### Crystals of three elements: band gap, mean nearest-neighbour distance and density

SIESTA was used to calculate band gap, mean nearest-neighbour distance and density at the vdW-DF-cx level for 9 crystals of three elements, and the table reports the values obtained.

```
crystal          band gap (eV)  mean nearest-neighbour distance (Å)  density (g/cm³)
AuPdSn2 (P-3m1)          0.000                                2.778             10.4
ZrHfO4 (Pc)              3.761                                2.082              8.0
ReW3S8 (P-6m2)           0.000                                2.415              7.9
VRuO4 (Cmmm)             0.000                                1.904              6.0
ScGaN2 (P4/mmm)          0.000                                2.197              5.5
ZrHf2S6 (R-3)            0.672                                2.539              5.5
Cs3TaO8 (I-42m)          3.042                                1.919              5.2
YAlO3 (R32)              4.049                                2.018              4.7
SrMgF4 (P4/nmm)          5.964                                2.325              3.9
```

The highest density in the table belongs to AuPdSn2 (10.4 g/cm³), the lowest to SrMgF4 (3.9 g/cm³). On the whole, band gap decreases as density increases. Entries with a higher density mostly show a smaller band gap.

Compare ZrHfO4 (density 8.0 g/cm³, band gap 3.761 eV) with ScGaN2 (density 5.5 g/cm³, band gap 0.000 eV). Here the crystal with the higher density has the larger band gap. ZrHfO4 and ReW3S8 have nearly the same density (8.0 g/cm³ and 7.9 g/cm³) but clearly different band gaps (3.761 eV and 0.000 eV).